Crystals that contain nitrogen compared by density of states near the Fermi level and volume per atom

Using r2SCAN in the unnamed plane-wave code, density of states near the Fermi level and volume per atom were calculated for 14 crystals that contain nitrogen, and the table gives the results. The column of mean atomic mass follows from the formula alone.

| crystal | DOS within 0.2 eV of the Fermi level (states/eV per atom) | volume per atom (Å³) | mean atomic mass (u) |
|---|---|---|---|
| Sc2CN (R-3m) | 0.459 | 12.10 | 28.98 |
| TaNb4CN4 (P3m1) | 0.287 | 10.96 | 62.06 |
| Zr2VCN2 (P3m1) | 0.394 | 11.18 | 45.57 |
| TiTaNbN3 (I4mm) | 0.430 | 10.31 | 60.62 |
| Ca6SiSnN2 (Fm-3m) | 0.752 | 22.61 | 41.53 |
| Ti3Al2MoN2 (P3m1) | 0.402 | 13.02 | 40.19 |
| AlTlNi6N2 (P4/mmm) | 0.458 | 11.02 | 61.15 |
| TaNb4N5 (I4/mmm) | 0.459 | 10.76 | 62.26 |
| NbMoN2 (P6_3/mmc) | 0.274 | 10.42 | 54.22 |
| Zr3NbN4 (P4/mmm) | 0.351 | 11.74 | 52.83 |
| TiTa3N4 (P-6m2) | 0.435 | 10.54 | 80.84 |
| Ga3InAsN3 (Amm2) | 0.057 | 14.90 | 55.12 |
| Ag5I2N (R-3m) | 0.149 | 22.83 | 100.89 |
| ZrHfTiN3 (P3m1) | 0.340 | 11.08 | 59.93 |

Looking at the density of states near the Fermi level alone, the range runs from 0.057 states/eV per atom for Ga3InAsN3 to 0.752 states/eV per atom for Ca6SiSnN2. No clear link between the mean atomic mass and the density of states near the Fermi level can be seen here.

As with any calculation of this kind, there is no indication of whether all these crystals can be made. Some exist only on paper.